# Calculated outward shift of the neighbours and defect formation energy of sulfur vacancies

This entry collects outward shift of the neighbours and defect formation energy for 14 sulfur vacancies. The values come from PET-MAD-S 1.6 calculations carried out in UPET 0.3.1.

| crystal | crystal structure | defect | mean outward shift of neighbours (Å) | defect formation energy (eV) |
|---|---|---|---|---|
| HfSnS4 | Imma | S vacancy (next to 1 Hf and 2 Sn), cell of 23 atoms | 0.139 | 1.885 |
| LiSbS3 | R3c | S vacancy, cell of 29 atoms | 0.161 | -0.312 |
| Al3S4 | Fd-3m | S vacancy, cell of 55 atoms | -0.607 | -0.930 |
| CdHgSeS | Pmm2 | S vacancy, cell of 31 atoms | -0.148 | 1.993 |
| Mg8TeSe3S4 | P3m1 | S vacancy (site 3 of 4), cell of 47 atoms | -0.123 | 5.023 |
| Pt2SnSe3S3 | – | S vacancy (site 3 of 3), sheet, cell of 26 atoms | 0.183 | 1.887 |
| AlCuSeS | Cm | S vacancy, −2.25% biaxial strain in the (11-20) plane, cell of 35 atoms | -0.634 | 2.492 |
| Cs4Au6S5 | P31m | S vacancy (3-fold site), cell of 29 atoms | -0.276 | 1.923 |
| TiS | NiAs type | S vacancy, cell of 35 atoms | -0.004 | 4.133 |
| In2S3 | R-3c | S vacancy, cell of 29 atoms | -0.199 | 1.221 |
| WS2 | – | S vacancy, sheet, cell of 35 atoms | 0.022 | 1.742 |
| TaSeS | – | S vacancy, sheet, cell of 35 atoms | 0.277 | 3.002 |
| LiZr4CuS8 | F-43m | S vacancy (next to 1 Cu and 3 Zr), cell of 27 atoms | 0.428 | 4.596 |
| Cd4PbS5 | C2/m | S vacancy (next to 4 Cd and 2 Pb), cell of 29 atoms | 0.100 | 2.552 |

Knowing the defect formation energy of a crystal in this set gives little indication of its outward shift of the neighbours. With nearly identical defect formation energy (1.887 eV for the S vacancy in Pt2SnSe3S3, 1.923 eV for the S vacancy in Cs4Au6S5), the two crystals still show a clear difference in outward shift of the neighbours: 0.183 Å and -0.276 Å respectively. In terms of outward shift of the neighbours, the S vacancy in LiZr4CuS8 comes top with 0.428 Å and the S vacancy in AlCuSeS bottom with -0.634 Å.